Below are densities of states near the Fermi level of 16 crystals of space group I-4m2. We calculated them with CP2K at the PBE level. Structure relaxation was done separately, with r2SCAN. The mean atomic mass follows directly from each formula. Calculations of this kind do not show whether all of these crystals can be made. Some of them exist only on paper.

| crystal | DOS within 0.2 eV of the Fermi level (states/eV per atom) | mean atomic mass (u) |
|---|---|---|
| Ga2GeTe2Se2 | 0.414 | 89 |
| WMoN | 0.625 | 98 |
| TiMoN | 0.520 | 53 |
| RuMoN | 0.810 | 70 |
| Ta2Ge2SnC | 0.608 | 106 |
| Si2Ge2SnC | 0.240 | 55 |
| V2Ge2SnC | 0.634 | 63 |
| TiTa2NbGe4 | 0.664 | 99 |
| TiTa2NbN4 | 0.452 | 70 |
| Ge2SnPb2C | 0.234 | 115 |
| HfMoN | 0.506 | 96 |
| NbSi2C3 | 0.451 | 31 |
| TiTa2NbC4 | 0.319 | 69 |
| GeAs2Te2S2 | 0.300 | 77 |
| TaSi2C3 | 0.358 | 46 |
| In2GeTe2S2 | 0.321 | 89 |

The density of states near the Fermi level ranges from 0.234 states/eV per atom for Ge2SnPb2C to 0.810 states/eV per atom for RuMoN. Knowing the density of states near the Fermi level tells little about the mean atomic mass here.